Lattice parameter a and formation energy of crystals of space group Pmn2_1 that contain sulfur

This entry covers 8 crystals of space group Pmn2_1 that contain sulfur. Their lattice parameter a and formation energy were calculated with PBE+D3(BJ), using GPAW.

| crystal | a (Å) | formation energy (eV/atom) |
|---|---|---|
| VReTeS3 | 3.18 | −0.734 |
| WMoTe3S | 3.40 | −0.333 |
| WMoTe2SeS | 3.35 | −0.473 |
| BiSbS2Br2 | 3.98 | −0.692 |
| WMoS4 | 3.18 | −0.810 |
| Mo2SeS3 | 3.18 | −0.934 |
| WMoSe3S | 3.24 | −0.704 |
| W2SeS3 | 3.18 | −0.861 |

Sorting by lattice parameter a roughly sorts by formation energy in the same direction. The match is not exact. BiSbS2Br2 and WMoTe3S do not fit the tendency. The lattice parameter a is 3.98 Å for BiSbS2Br2 and 3.40 Å for WMoTe3S. The formation energy is −0.692 eV/atom for BiSbS2Br2 and −0.333 eV/atom for WMoTe3S, so the formation energy of BiSbS2Br2 is lower.